## Calculated lattice parameter c and density of crystals of space group Pmn2_1 that contain antimony

This table gathers calculated values of the lattice parameter c and density for 9 crystals of space group Pmn2_1 that contain antimony. All of them come from PBE calculations run in CP2K. PBE usually gives volumes slightly larger than measured, and so densities slightly too low.

```json
[
  {"crystal": "GaPt2Sb", "c (Å)": 6.291, "density (g/cm³)": 12.9},
  {"crystal": "FeSbAs", "c (Å)": 6.304, "density (g/cm³)": 7.7},
  {"crystal": "AlCo2Sb", "c (Å)": 5.227, "density (g/cm³)": 7.7},
  {"crystal": "AlNi2Sb", "c (Å)": 5.502, "density (g/cm³)": 7.3},
  {"crystal": "CoSbS", "c (Å)": 5.865, "density (g/cm³)": 6.7},
  {"crystal": "AlCu2Sb", "c (Å)": 5.082, "density (g/cm³)": 6.6},
  {"crystal": "Zr2AlSb", "c (Å)": 5.672, "density (g/cm³)": 6.4},
  {"crystal": "InAlSb2", "c (Å)": 7.467, "density (g/cm³)": 4.8},
  {"crystal": "Al2SbAs", "c (Å)": 5.964, "density (g/cm³)": 3.9}
]
```

Within this set of crystals, the lattice parameter c does not depend on the density in any evident manner. Averaged over the 6 crystals that contain aluminium, the density is 6.1 g/cm³. For the rest of the table the mean is 9.1 g/cm³. Of the crystals in the table, GaPt2Sb has the highest density, at 12.9 g/cm³, and Al2SbAs the lowest density, at 3.9 g/cm³.